Density and volume per atom across crystals of space group Pmm2 that contain copper

Here are the density and volume per atom of 15 crystals of space group Pmm2 that contain copper, as obtained from SevenNet-0 calculations with SevenNet. Unlike the other columns, the mean atomic mass comes from the formula, not from the calculations.

| crystal | mean atomic mass (u) | density (g/cm³) | volume per atom (Å³) |
|---|---|---|---|
| Cu3Ag3Sn2 | 94.0 | 9.152 | 17.0 |
| NiCu5AgPt | 84.9 | 10.911 | 12.9 |
| NiCu5Sn2 | 76.7 | 9.052 | 14.1 |
| Ni3Cu3Sn2 | 75.5 | 9.284 | 13.5 |
| Al8Co3Ni2Cu3 | 43.8 | 5.852 | 12.4 |
| In3Cu2Au2Sn | 123.0 | 10.125 | 20.2 |
| Cu6GeSn | 71.6 | 8.720 | 13.6 |
| Ni3Cu2AgBi2 | 103.6 | 10.348 | 16.6 |
| GaCu6Sb | 71.6 | 8.662 | 13.7 |
| CuAg2Sn | 99.5 | 9.263 | 17.8 |
| In2CuAg5 | 104.1 | 9.479 | 18.2 |
| CuPtMo2 | 112.6 | 12.812 | 14.6 |
| CuAu2Pd3Sn2 | 126.8 | 12.318 | 17.1 |
| Cu2AgAu | 108.0 | 11.758 | 15.3 |
| CoCuAuPt | 128.6 | 14.847 | 14.4 |

The extremes of the volume per atom are In3Cu2Au2Sn at 20.2 Å³ and Al8Co3Ni2Cu3 at 12.4 Å³. There is a tendency for the volume per atom to be larger where the mean atomic mass is higher.

An exception to this is CoCuAuPt compared with CuAg2Sn. Its mean atomic mass is higher (128.6 u against 99.5 u), and still its volume per atom (14.4 Å³) is smaller than that of CuAg2Sn (17.8 Å³). The comparison of NiCu5AgPt with GaCu6Sb likewise goes against the trend. The mean atomic mass of NiCu5AgPt is higher (84.9 u vs. 71.6 u), yet the volume per atom of NiCu5AgPt is smaller (12.9 Å³ vs. 13.7 Å³).